Calculated elastic constant C11 and Young's modulus of crystals that contain tellurium

Calculated values of elastic constant C11 and Young's modulus are given for 19 crystals that contain tellurium. All calculations were carried out in MACE at the MACE-MPA-0 level.

```
crystal              C11 (GPa)  Young's modulus (GPa)
Cs2K3NaTeO2 (P-4m2)         31                  19.83
Mn2GaAgTe4 (I-42m)          49                  34.95
Mg2ZnHgTe4 (I-42m)          49                  38.33
MgCd3Te4 (P3m1)             50                  31.69
In2TeS (R-3m)               57                  40.40
MgZn2Cd2Te5 (R3m)           60                  38.23
ZnHgTeSe (P3m1)             61                  39.64
Cd2Pb3Te4Se (R-3m)          62                  42.26
ErTlTeSe (R3m)              63                  49.88
MnCdTe2 (P-3m1)             64                  33.18
MnZnTe2 (P-3m1)             66                  28.98
Mg2TeSe (R3m)               67                  39.30
MgFeTe2 (P-4m2)             67                  38.40
SrMgTe2 (P4/mmm)            70                  58.18
MgZn5TeS5 (P3m1)            85                  52.82
Mg4As2Te (P4/mmm)           86                  49.79
BeTe (wurtzite)            115                  90.79
NdTe (rock salt)           146                  51.88
ZrTeO (P2_13)              148                  92.95
```

- The highest Young's modulus in the table is found for ZrTeO (92.95 GPa), the lowest for Cs2K3NaTeO2 (19.83 GPa).
- A tendency is seen for the Young's modulus to be higher where the elastic constant C11 is higher.
- Against this tendency, the Young's modulus of MnZnTe2 (28.98 GPa) is lower than that of In2TeS (40.40 GPa), even though the elastic constant C11 of MnZnTe2 (66 GPa) is higher than that of In2TeS (57 GPa).
- The elastic constant C11 of NdTe is 146 GPa and that of ZrTeO is 148 GPa, so the two are close in this respect. Their Young's modulus, however, is 51.88 GPa and 92.95 GPa respectively.